Results for point defects in crystals that contain strontium: maximum gap near the Fermi level, distance to the site's neighbours and change in volume per atom

Below are maximum gap near the Fermi level, distance to the site's neighbours and change in volume per atom for 12 point defects in crystals that contain strontium. All numbers come from our own PBEsol calculations in the unnamed plane-wave code.

| crystal | crystal structure | defect | max. gap near the Fermi level (eV) | mean distance to neighbours (Å) | change in volume (%) |
|---|---|---|---|---|---|
| SrEuMg4Sb4 | P2/m | 12.5% Ge | 0.205 | 2.711 | -2.32 |
| Sr3SiO | Pnma | P-doped, cell of 40 atoms | 0.438 | 2.780 | 4.47 |
| Sr2MgB2S6 | C2/m | N-doped, cell of 33 atoms | 1.046 | 1.374 | -0.90 |
| SrSnO3 | Imma | 16.7% S | 1.131 | 2.481 | 12.27 |
| SrTe | rock salt | Zn-doped, cell of 32 atoms | 1.451 | 3.118 | -0.18 |
| SrAlGaS4 | P4/nbm | Sn-doped, cell of 28 atoms | 2.014 | 2.542 | 1.30 |
| SrS | rock salt | Se-doped, cell of 54 atoms | 2.276 | 3.038 | 0.44 |
| SrO2 | Cmcm | 25% Ba | 2.541 | 2.629 | 5.23 |
| SrSiO3 | cubic perovskite | Y-doped, cell of 40 atoms | 2.890 | 2.534 | 1.69 |
| Sr3V2O8 | R-3m | Lu-doped, cell of 26 atoms | 3.375 | 2.618 | -2.57 |
| Sr2ZrHfO6 | I4/m | Cl-doped, cell of 40 atoms | 3.741 | 2.432 | 2.68 |
| BaSrHf2O6 | Imm2 | 16.7% F | 3.918 | 2.226 | 2.24 |

We find no clear link between the distance to the site's neighbours and the change in volume per atom for these crystals. For the 7 entries that contain oxygen, the mean change in volume per atom comes to 3.72 %. The other entries give -0.33 %. The change in volume per atom spans from -2.57 % for Lu-doped Sr3V2O8 to 12.27 % for SrSnO3 with 16.7% S. A close match in distance to the site's neighbours (2.629 Å for SrO2 with 25% Ba, 2.618 Å for Lu-doped Sr3V2O8) goes with a clear difference in change in volume per atom (5.23 % against -2.57 %).